This table records the bulk modulus, elastic constant C44, effective electron mass and shear modulus obtained for 6 crystals of space group R3m that contain carbon. All values were calculated with PBE in VASP 6.6.1.

| crystal | bulk modulus (GPa) | C44 (GPa) | electron mass (mₑ) | shear modulus (GPa) |
|---|---|---|---|---|
| Ga2CS | 74.92 | 32.53 | 0.32 | 49.58 |
| Al2CS | 87.84 | 42.58 | 0.33 | 58.51 |
| Ti2Si3C5 | 185.27 | 45.49 | 0.85 | 84.87 |
| SiPbC2 | 132.56 | 76.22 | 0.27 | 91.61 |
| Si3SnC4 | 181.64 | 121.20 | 0.31 | 142.74 |
| GeSiC2 | 191.41 | 144.94 | 0.30 | 164.65 |

The highest elastic constant C44 was found for GeSiC2, at 144.94 GPa. The lowest elastic constant C44 belonged to Ga2CS, at 32.53 GPa. Without exception, the crystals stood in the same order by shear modulus as by elastic constant C44.